### Calculated formation energy, density and volume per atom for crystals of three elements

In this experiment 14 crystals of three elements were calculated with WC in SIESTA, and their formation energy, density and volume per atom are set out below. The mean atomic mass is fixed by the composition and is not an outcome of the calculations.

```
crystal	structure	formation energy (eV/atom)	mean atomic mass (u)	density (g/cm³)	volume per atom (Å³)
LiTa2Au	Pmmm	0.2314	141.45	14.412	16.3
InCu2Ag	P4/mmm	0.0541	87.45	9.520	15.3
Cd3HgSe4	P-43m	-0.4753	106.71	6.194	28.6
Ge2Sb2Se5	Cm	-0.2472	87.07	5.539	26.1
InAlN2	R3m	-0.7687	42.45	5.380	13.1
NiCu2Ag	P4/mmm	0.1640	73.41	9.750	12.5
ZnPb3Se4	P3m1	-0.3680	125.36	6.280	33.1
Li2AgF3	C2/m	-2.3066	29.79	4.637	10.7
ScAuSn	half-Heusler	-0.7790	120.21	8.970	22.3
Zr2V3Mn	R-3m	-0.1168	65.04	6.947	15.5
Mg5SeS4	Cm	-1.4187	32.87	2.293	23.8
AlGaO3	C2/m	-2.5538	28.94	4.712	10.2
ZrTiSi2	Pmmm	-0.5911	48.82	5.055	16.0
Nb6CoCu	Pm-3	0.0064	84.99	8.747	16.1
```

Of the crystals in the table, ZnPb3Se4 has the largest volume per atom, at 33.1 Å³, and AlGaO3 the smallest, at 10.2 Å³. Sorting the table by mean atomic mass shows the volume per atom increasing for the most part. InCu2Ag and Mg5SeS4 do not fit the pattern. With 87.45 u, InCu2Ag has a higher mean atomic mass than Mg5SeS4 with 32.87 u, yet the volume per atom of InCu2Ag (15.3 Å³) is smaller than that of Mg5SeS4 (23.8 Å³). Dividing the table by whether the crystals contain selenium gives a mean volume per atom of 27.9 Å³ for the 4 that do and 14.8 Å³ for those that do not. InCu2Ag and Ge2Sb2Se5 have almost the same mean atomic mass (87.45 u and 87.07 u) but a clearly different volume per atom (15.3 Å³ and 26.1 Å³).